## Minimum direct gaps of crystals that contain sulfur

For 12 crystals that contain sulfur I calculated the minimum direct gaps with RPBE in GPAW 26.7.0. The results are in the table that follows. The geometries come from an earlier relaxation with PBEsol. The column with the mean atomic mass comes from the formula alone.

```
crystal              minimum direct gap (eV)  mean atomic mass (u)
RuSbS (P2_1/c)                           1.1                 84.96
ZrHf3S8 (P-42m)                          0.9                 73.60
Cs2Pt3Se2S2 (Fmm2)                       1.6                119.24
PbS (rock salt)                          0.3                119.63
Mg2TeS (P3m1)                            1.7                 52.07
Mg2Pb4TeSe4S (Amm2)                      0.8                112.75
LiNbSO2 (Cc)                             1.0                 32.78
Zn2Cd2SeS3 (Cm)                          1.5                 66.34
BeS (zinc blende)                        6.0                 20.54
ZnS (P6_3mc)                             2.4                 48.72
CsCSN (Pnma)                             4.4                 47.75
AlGaIn2S6 (Cm)                           1.7                 51.87
```

- I see a tendency for the minimum direct gap to run against the mean atomic mass: where the mean atomic mass is higher, the minimum direct gap is mostly smaller.
- Not every crystal fits. Compared with LiNbSO2, Mg2TeS has a higher mean atomic mass (52.07 u versus 32.78 u) but a larger minimum direct gap (1.7 eV versus 1.0 eV).
- BeS has the largest minimum direct gap in the table, at 6.0 eV, and PbS the smallest minimum direct gap, at 0.3 eV.